**Crystals of space group R3m: computed shear modulus, longitudinal speed of sound and elastic constant C33**

Listed are 14 crystals of space group R3m with their shear modulus, longitudinal speed of sound and elastic constant C33, all calculated with PBEsol as implemented in VASP.

| crystal | shear modulus (GPa) | longitudinal speed of sound (km/s) | C33 (GPa) |
|---|---|---|---|
| AlB4As2P3 | 90.01 | 8.2 | 318.5 |
| Cd4HgS5 | 17.11 | 4.0 | 94.7 |
| Zn2Cd2TeS3 | 18.46 | 4.1 | 113.9 |
| TiWN | 87.90 | 5.9 | 461.7 |
| HgNO3 | 5.58 | 2.4 | 27.1 |
| GaHgSbTe | 21.07 | 3.3 | 91.3 |
| AlBSb2 | 38.99 | 4.9 | 162.8 |
| GeSnTeSe | 29.77 | 3.7 | 55.8 |
| B2SbAs | 100.11 | 6.6 | 287.1 |
| Al2SbAs | 32.90 | 5.1 | 120.0 |
| Ge4TeSe3 | 30.91 | 3.9 | 54.6 |
| Ga3In2N5 | 73.50 | 6.3 | 336.9 |
| MnInBr3 | 12.25 | 3.1 | 40.8 |
| Al4GaSb5 | 29.25 | 4.5 | 103.0 |

A higher longitudinal speed of sound generally goes with a higher shear modulus across these crystals. Zn2Cd2TeS3 and GeSnTeSe go against this tendency: Zn2Cd2TeS3 has the higher longitudinal speed of sound (4.1 km/s against 3.7 km/s), yet its shear modulus is lower (18.46 GPa against 29.77 GPa).